## Table of defect formation energy and maximum gap near the Fermi level, point defects in crystals that contain mercury

The table gives defect formation energy and maximum gap near the Fermi level of 8 point defects in crystals that contain mercury. These are calculated values, obtained with r2SCAN in the unnamed plane-wave code.

```
crystal,crystal structure,defect,defect formation energy (eV),max. gap near the Fermi level (eV)
MgZn3Hg2S6,Cm,"S vacancy (site 5 of 6), cell of 23 atoms",1.87,1.55
Zn2Cd2HgS5,R3m,"S vacancy (next to 3 Cd and 1 Zn), cell of 29 atoms",2.84,1.18
ZnCd2Hg2S5,Cm,"Cd-on-Hg antisite (site 1 of 2), cell of 50 atoms",-1.20,0.93
ZnHgO2,P3m1,"O vacancy (1-fold site), cell of 35 atoms",0.32,0.65
Cd4Hg2Se5S,Cm,"Cd vacancy (site 3 of 4), cell of 35 atoms",3.65,0.65
Ga2HgSe4,I-4,"Se-on-Ga antisite (site 2 of 2), cell of 35 atoms",3.60,0.60
HgSnCO,R3m,"C vacancy, cell of 63 atoms",0.30,0.24
Mg4Hg2Te3Se3,P3m1,"Te-on-Se antisite (site 1 of 3), cell of 48 atoms",0.31,0.21
```

No clear link between the maximum gap near the Fermi level and the defect formation energy appears in these results. The 3 crystals that contain selenium have a mean defect formation energy of 2.52 eV. The others average 0.83 eV. The defect formation energy ranges from -1.20 eV for the Cd-on-Hg antisite in ZnCd2Hg2S5 to 3.65 eV for the Cd vacancy in Cd4Hg2Se5S.